For 20 films with (100) faces we calculated the mean nearest-neighbour distance and surface energy with PET-MAD-S 1.6, using UPET. The results are collected in the table below.

```
crystal,crystal structure,film,mean nearest-neighbour distance (Å),surface energy (J/m²)
TiNbO4(100),Cmmm,10.0 Å,1.92,1.0
MgZnF4(100),Cmmm,12.9 Å,1.97,0.6
Nb2MoN3(100),Cmcm,4.4 Å,2.05,2.4
Al5As2P3(100),Imm2,3.9 Å,2.32,0.7
Ga3As2P(100),Imm2,4.0 Å,2.35,0.6
WP2(100),C2/m,14.8 Å,2.41,1.6
TiSi2(100),Fddd,3.6 Å,2.42,2.0
TiMoSi2(100),Pmn2_1,5.9 Å,2.44,1.9
Ti2SeS(100),Imm2,4.9 Å,2.47,1.3
YRu2Si2(100),I4/mmm,8.3 Å,2.48,2.4
Pd2PbAs2(100),P4/nmm,4.4 Å,2.54,0.3
LaPdRuSn2(100),I-4m2,4.5 Å,2.55,0.9
VIr3(100),I4/mmm,9.5 Å,2.61,3.3
TaWMo(100),Fmm2,4.8 Å,2.63,3.6
NbPd3(100),I4/mmm,3.9 Å,2.64,2.1
AlGa4Sb5(100),Imm2,8.7 Å,2.65,0.6
Ba2ZrS4(100),I4/mmm,9.9 Å,2.67,0.5
LaCu2Sn2(100),P4/nmm,6.8 Å,2.73,1.0
ZrAl3(100),I4/mmm,10.0 Å,2.83,1.7
Na2Au(100),I4/mcm,7.4 Å,2.90,0.4
```

The highest surface energy in the table is that of TaWMo(100) (3.6 J/m²), and the lowest is that of Pd2PbAs2(100) (0.3 J/m²). No clear relationship between the surface energy and the mean nearest-neighbour distance is apparent in this table.